**Calculated change in volume per atom and distance to the site's neighbours of cadmium-doped crystals**

The table lists the change in volume per atom and distance to the site's neighbours of 7 cadmium-doped crystals, calculated with PET-MAD-S 1.6 in UPET 0.3.1.

```
crystal  crystal structure                      defect  change in volume (%)  mean distance to neighbours (Å)
Li3Mg2                P3m1  Cd-doped, cell of 40 atoms                 -1.55                           3.0301
In2Pt         antifluorite  Cd-doped, cell of 24 atoms                 -0.04                           2.8133
Au                     bcc  Cd-doped, cell of 32 atoms                  0.29                           2.8662
TiAg                P4/nmm  Cd-doped, cell of 32 atoms                  0.31                           2.9390
Na3InO2               Pmmm  Cd-doped, cell of 24 atoms                  0.74                           2.0100
AlInAs2              P-3m1  Cd-doped, cell of 36 atoms                  1.22                           2.7695
Sc5AlN6               P2/m  Cd-doped, cell of 24 atoms                  1.47                           2.3578
```

Where the change in volume per atom is larger, the distance to the site's neighbours tends to be smaller. Cd-doped TiAg breaks this tendency: its change in volume per atom is larger than that of Cd-doped In2Pt (0.31 % against -0.04 %), yet its distance to the site's neighbours is larger (2.9390 Å against 2.8133 Å). The largest change in volume per atom belongs to Cd-doped Sc5AlN6, at 1.47 %, and the smallest change in volume per atom to Cd-doped Li3Mg2, at -1.55 %.